Calculations with HSE06@PBE in GPAW 26.7.0 provide the ionisation energy, electron affinity and band gap of the 7 films with (010) faces gathered in the table below. It should be said that the structures were not relaxed in these calculations but had been relaxed beforehand with PBEsol.

```
crystal          crystal structure              film  ionisation energy (eV)  electron affinity (eV)  band gap (eV)
BiSI(010)                     Pnma             6.2 Å                     6.0                     3.9            2.2
Na2ZnGeO4(010)              C222_1             7.7 Å                     6.2                     2.3            3.9
AlGaInAs3(010)                Imm2             8.2 Å                     5.4                     3.8            1.6
Si3Ge(010)                    Imm2  12.8 Å, H-capped                     4.7                     3.6            1.1
NaLiS2(010)                   C2/m             4.6 Å                     5.9                     2.9            3.0
Ga3AsP2(010)                  Imm2            11.7 Å                     5.5                     4.0            1.5
Al2In3SbP4(010)                 Cm             4.1 Å                     5.9                     3.6            2.3
```

Of the crystals listed, Na2ZnGeO4(010) has the highest ionisation energy, 6.2 eV, and Si3Ge(010) the lowest, at 4.7 eV. The band gap and the ionisation energy tend to go together: where the band gap is larger, the ionisation energy is mostly higher as well. The tendency does not hold everywhere. Compared with BiSI(010), NaLiS2(010) has the larger band gap (3.0 eV against 2.2 eV) but an ionisation energy that is lower, 5.9 eV against 6.0 eV.